Crystals of space group P3m1 that contain sulfur: formation energy, band gap and lattice parameter a

Calculated formation energy, band gap and lattice parameter a for 18 crystals of space group P3m1 that contain sulfur. Method: WC. Code: SIESTA.

```
crystal,formation energy (eV/atom),band gap (eV),a (Å)
Pb3TeSeS,-0.54,0.5,4.37
Cd3HgTe2S2,-0.38,0.0,4.34
Hg2SeS,-0.28,0.0,4.28
MnHgSeS,-0.32,0.0,4.19
CdPbS2,-0.51,1.0,4.16
Mg2SeS,-1.36,2.6,4.14
MgPb2Se2S,-0.87,0.4,4.13
ZnHgSeS,-0.44,0.4,4.11
Zn3HgTe2S2,-0.40,0.0,4.09
MgCd2Se2S,-0.83,0.3,3.90
Be3Cd3Se5S,-0.57,0.9,3.88
Zn8Se3S5,-0.78,1.6,3.85
LuCuS2,-1.48,1.2,3.82
LiAlS2,-1.17,1.4,3.78
ScCuS2,-1.45,0.8,3.71
Cu2SeS,-0.06,0.0,3.67
Be3HgSeS3,-0.70,1.2,3.60
GaCuS2,-0.51,0.0,3.55
```

Where the formation energy is higher, the band gap is mostly smaller. CdPbS2 is an exception with respect to MgCd2Se2S. Its formation energy is higher (−0.51 eV/atom against −0.83 eV/atom), but its band gap is larger (1.0 eV against 0.3 eV). Same for Zn8Se3S5 and ScCuS2. Zn8Se3S5 has the higher formation energy, −0.78 eV/atom against −1.45 eV/atom. Its band gap of 1.6 eV is still larger than the 0.8 eV of ScCuS2.